The Poisson's ratios of 12 crystals of space group Fm-3m were computed at the PET-OMAD-S level with UPET 0.3.1. The table below gives the results. The mean atomic mass in the table was not a calculated result but followed from the formula.

\begin{tabular}{lrr}
\hline
crystal & mean atomic mass (u) & Poisson's ratio \\
\hline
LiScAl6 & 26.72 & 0.204 \\
Li3Sb & 35.65 & 0.219 \\
Rb2NaRhF6 & 41.08 & 0.272 \\
K2TaAsO6 & 43.01 & 0.209 \\
Rb2NbSbO6 & 48.16 & 0.227 \\
Sr6HfO8 & 55.48 & 0.233 \\
V3W & 84.17 & 0.425 \\
CrMo3 & 84.96 & 0.346 \\
Rb2SnI6 & 116.78 & 0.295 \\
Pd6SnPb & 120.55 & 0.336 \\
Cs2SnI6 & 127.33 & 0.256 \\
KW3 & 147.65 & 0.400 \\
\hline
\end{tabular}

Across the table, the Poisson's ratio ranged from 0.204 for LiScAl6 to 0.425 for V3W. A higher mean atomic mass tended to go with a higher Poisson's ratio. Cs2SnI6 and V3W went against this tendency. Cs2SnI6 had the higher mean atomic mass (127.33 u against 84.17 u), yet its Poisson's ratio (0.256) was lower than that of V3W (0.425). Likewise, Rb2NbSbO6 showed the higher mean atomic mass (48.16 u, compared with 41.08 u for Rb2NaRhF6), while its Poisson's ratio was lower (0.227, compared with 0.272). The 3 crystals that contain oxygen had a mean Poisson's ratio of 0.223. The others had a mean of 0.306.